Here we turn to 9 crystals of three elements. Their densities, as calculated with vdW-DF-C09 in SIESTA 5.4.2, are listed in the table that follows. The column for the mean atomic mass requires no calculation, as it is given by the formula of each crystal.

| crystal | mean atomic mass (u) | density (g/cm³) |
|---|---|---|
| SiSn2Pb (Cm) | 118.18 | 5.97 |
| Al3As2P (P3m1) | 43.63 | 3.21 |
| Cd3Sn5S8 (Fmm2) | 74.20 | 5.24 |
| TiGaNi2 (Heusler) | 58.74 | 7.84 |
| Mg3SiO (Pm-3m) | 23.40 | 2.58 |
| Ca3PbSe4 (Pm-3m) | 80.41 | 5.05 |
| MgHgO2 (R-3m) | 64.22 | 7.94 |
| Zn2SeS (P-4m2) | 60.45 | 4.85 |
| V3MoO8 (Cm) | 31.40 | 4.60 |

The density is highest for MgHgO2, where it reaches 7.94 g/cm³, and lowest for Mg3SiO, where it comes to 2.58 g/cm³. We can see a general tendency here: where the density is higher, the mean atomic mass is mostly higher as well. Looking closely, TiGaNi2 and Ca3PbSe4 do not fit the pattern. The density is 7.84 g/cm³ for TiGaNi2 and 5.05 g/cm³ for Ca3PbSe4, while the mean atomic mass is 58.74 u for TiGaNi2 and 80.41 u for Ca3PbSe4, so the mean atomic mass of TiGaNi2 is lower. One might expect Ca3PbSe4, with its heavier atoms, to be denser than TiGaNi2. It is less dense because its volume per atom is 26.45 Å³, compared with 12.44 Å³ for TiGaNi2, and density is the mean atomic mass divided by this volume.